Values for work function and density of states near the Fermi level of 10 films that contain cobalt come from PBE calculations run in GPAW. Geometries come from an earlier relaxation with PBEsol.

| crystal | crystal structure | film | work function (eV) | DOS within 0.2 eV of the Fermi level (states/eV per atom) |
|---|---|---|---|---|
| CoSi2(111) | fluorite | 6.1 Å | 5.1 | 0.6 |
| Al2CoNi(100) | Pmma | 8.1 Å | 4.8 | 0.5 |
| Al2CoCu(110) | P4/mmm | 6.1 Å | 4.7 | 0.7 |
| CoCuSi2(010) | Pmn2_1 | 5.2 Å | 4.6 | 0.8 |
| Be2GaCo4Ge(11-20) | R-3m | 9.6 Å | 4.6 | 0.6 |
| Co4SiGe3(010) | Cm | 5.5 Å | 4.5 | 0.9 |
| AlCo(001) | P2_13 | 11.4 Å | 4.5 | 1.1 |
| HfCo2Sn(110) | – | 9 Å, Sn at the surface | 4.5 | 0.7 |
| CoSn2(101) | – | 8 Å, Sn at the surface | 4.3 | 0.7 |
| Fe3Co(010) | Cmmm | 5.9 Å | 4.0 | 0.9 |

AlCo(001) has the highest density of states near the Fermi level (1.1 states/eV per atom), Al2CoNi(100) the lowest (0.5 states/eV per atom). A higher density of states near the Fermi level usually goes with a smaller work function. An exception: CoCuSi2(010) has a higher density of states near the Fermi level than HfCo2Sn(110) (0.8 states/eV per atom, 0.7 states/eV per atom), and still its work function is larger (4.6 eV, 4.5 eV).